Below you'll find 12 crystals of three elements with their elastic constant C33, minimum direct gap and effective electron mass. These are calculated values. The method was PBE, run in CP2K.

```
crystal   structure  C33 (GPa)  minimum direct gap (eV)  electron mass (mₑ)
CdPbTe2        P3m1       38.9                    1.258                 0.3
NaInF4         R-3m       79.4                    4.048                 0.6
KAsS2          R-3m       84.3                    1.732                 0.2
Al3SbAs2      I-4m2       92.0                    1.113                 0.1
Y2TeSe2       I-4m2       97.5                    0.693                 0.3
SrPbF4         R-3m       98.6                    4.944                 0.6
CdZnS2         P3m1      110.3                    1.244                 0.1
Y2Te2Se       P-6m2      113.4                    1.407                 0.9
WPbO4      I4_1/amd      131.8                    3.806                 0.9
Ca2NF         P-3m1      151.8                    1.593                 0.4
MgSnO3          R-3      213.3                    2.419                 0.3
Sc2AlN3       P-3m1      466.9                    1.851                 0.3
```

The highest elastic constant C33 belongs to Sc2AlN3, with 466.9 GPa. The lowest belongs to CdPbTe2, with 38.9 GPa. In this set, the elastic constant C33 doesn't follow the minimum direct gap in any clear direction.